**Crystals that contain copper: calculated densities of states near the Fermi level**

For 14 crystals that contain copper, we calculated the densities of states near the Fermi level with revPBE, using SIESTA, and the results are collected in the table below. The calculations start from structures that had already been relaxed with PBE. The mean atomic mass is included for reference and is obtained from the formula alone, not from the calculations.

| crystal | structure | DOS within 0.2 eV of the Fermi level (states/eV per atom) | mean atomic mass (u) |
|---|---|---|---|
| ZrCu | CsCl type | 1.42 | 77.4 |
| Co2NiCu | R-3m | 1.01 | 60.0 |
| Ti2AlCu | Pmmm | 1.00 | 46.6 |
| Al2Cu3Rh3 | R-3m | 0.73 | 69.2 |
| In2Cu3Rh3 | R-3m | 0.71 | 91.1 |
| Ni3Cu2AgSn2 | Pmm2 | 0.60 | 81.1 |
| Ta2AlCu | Pmmm | 0.53 | 113.1 |
| CuSe2 | Pnnm | 0.50 | 73.8 |
| Hf4CuAu | C2/m | 0.48 | 162.4 |
| CuAuSn8 | C222 | 0.44 | 121.0 |
| ZnCu4 | I4/m | 0.28 | 63.9 |
| Al3CuIr | P3m1 | 0.20 | 67.3 |
| Al3NiCu | P-3m1 | 0.19 | 40.6 |
| Al3CuPt | P-3m1 | 0.17 | 67.9 |

The values of the density of states near the Fermi level span from 0.17 states/eV per atom, found for Al3CuPt, to 1.42 states/eV per atom, found for ZrCu. The data give no clear sign that the density of states near the Fermi level depends on the mean atomic mass in this set. Al2Cu3Rh3 and Al3CuPt have nearly the same mean atomic mass (69.2 u and 67.9 u), but their density of states near the Fermi level differs clearly, at 0.73 states/eV per atom and 0.17 states/eV per atom.